### A look at the elastic constant C13, linear thermal expansion coefficient at 300 K and entropy at 298 K of crystals that contain lutetium

For this comparison I took 9 crystals that contain lutetium and calculated their elastic constant C13, linear thermal expansion coefficient at 300 K and entropy at 298 K with PBEsol, using VASP.

```
crystal   structure  C13 (GPa)  linear thermal expansion at 300 K (×10⁻⁶/K)  entropy at 298 K (J/(K·mol of atoms))
LuBO3          R-3c     111.16                                         2.20                                   18.0
LuTiN2       P4/mmm      96.69                                        10.33                                   20.5
LuNi2Si2     I4/mmm     122.19                                         9.85                                   28.0
LuRu2Si2     I4/mmm     125.10                                         6.63                                   28.3
LuOs2Si2     I4/mmm     150.88                                         6.22                                   30.3
LuPd2Si2     I4/mmm     135.10                                        10.91                                   32.3
CsLuS2         R-3m      26.80                                        14.15                                   37.6
LuMg      CsCl type      14.88                                        14.35                                   40.3
RbLuSe2        R-3m      23.56                                        15.59                                   42.7
```

RbLuSe2 has the largest linear thermal expansion coefficient at 300 K here (15.59 ×10⁻⁶/K), while LuBO3 sits at the other end with 2.20 ×10⁻⁶/K. The entropy at 298 K and the linear thermal expansion coefficient at 300 K largely move in step: the higher the one, the larger the other, as a rule. The tendency does not hold for LuOs2Si2 compared with LuTiN2. Although the entropy at 298 K of LuOs2Si2 is higher (30.3 J/(K·mol of atoms) against 20.5 J/(K·mol of atoms)), its linear thermal expansion coefficient at 300 K, 6.22 ×10⁻⁶/K, is smaller than the 10.33 ×10⁻⁶/K of LuTiN2.